Below are 6 crystals that contain chlorine with their minimum direct gap and effective electron mass. We computed them with MS2, using GPAW 26.7.0. All crystal structures had been relaxed with PBEsol before these calculations. The column with mean atomic mass needs no calculation. The formula fixes it.

\begin{tabular}{lrrrr}
\hline
crystal & structure & minimum direct gap (eV) & mean atomic mass (u) & electron mass (mₑ) \\
\hline
InCl & Cmcm & 1.073 & 75.13 & 0.2 \\
Ag2ClF & P4/mmm & 2.381 & 67.55 & 0.3 \\
Rb2ClF & P4/mmm & 5.349 & 56.35 & 0.5 \\
K2SnCl6 & Fm-3m & 2.990 & 45.51 & 0.5 \\
K2ClF & P4/mmm & 5.654 & 33.16 & 0.5 \\
Li2ClF & P4/mmm & 7.110 & 17.08 & 0.5 \\
\hline
\end{tabular}

Where the minimum direct gap is larger, the mean atomic mass is usually lower. Not all crystals follow this. Rb2ClF has a larger minimum direct gap than K2SnCl6, 5.349 eV against 2.990 eV. Its mean atomic mass, 56.35 u, is still higher than the 45.51 u of K2SnCl6. The largest minimum direct gap is found for Li2ClF (7.110 eV), the smallest minimum direct gap for InCl (1.073 eV).